### Defect formation energy and maximum gap near the Fermi level of copper interstitials

Calculations with r2SCAN in VASP give the defect formation energy and maximum gap near the Fermi level of 13 copper interstitials, collected in the table below.

| crystal | crystal structure | defect | defect formation energy (eV) | max. gap near the Fermi level (eV) |
|---|---|---|---|---|
| La3SO3 | R-3 | Cu interstitial, cell of 29 atoms | 0.771 | 1.956 |
| Ga2BiSe4 | P4/nnc | Cu interstitial, cell of 29 atoms | 1.693 | 1.169 |
| Al4AsP3 | Amm2 | Cu interstitial, cell of 33 atoms | 2.077 | 1.553 |
| Zn2CdSeS2 | I-4m2 | Cu interstitial, cell of 31 atoms | 2.653 | 1.523 |
| NaSbTe2 | R-3m | Cu interstitial, cell of 29 atoms | 1.383 | 0.837 |
| LuTlSe2 | R-3m | Cu interstitial, cell of 29 atoms | 2.094 | 1.327 |
| TaInO4 | P2/c | Cu interstitial, cell of 25 atoms | 4.308 | 2.311 |
| CuP2 | P2_1/c | Cu interstitial, cell of 25 atoms | 2.340 | 0.569 |
| Na2O | antifluorite | Cu interstitial, cell of 49 atoms | 3.677 | 2.078 |
| Al5InP6 | C222 | Cu interstitial, cell of 25 atoms | 1.993 | 1.622 |
| SnC | P6_3mc | Cu interstitial, cell of 33 atoms | 3.892 | 0.846 |
| PbCl2 | fluorite | Cu interstitial, cell of 25 atoms | 2.394 | 0.664 |
| YTlS2 | R-3m | Cu interstitial, cell of 29 atoms | 1.977 | 1.786 |

The Cu interstitial in TaInO4 tops the list for maximum gap near the Fermi level with 2.311 eV, while the Cu interstitial in CuP2 comes last with 0.569 eV. Whatever connection there may be between defect formation energy and maximum gap near the Fermi level, it does not show up in these numbers. Split the table in two. The 3 crystals that contain oxygen average 2.115 eV in maximum gap near the Fermi level, the remainder 1.190 eV. The defects are taken as neutral, with energies for atoms exchanged with the pure elements.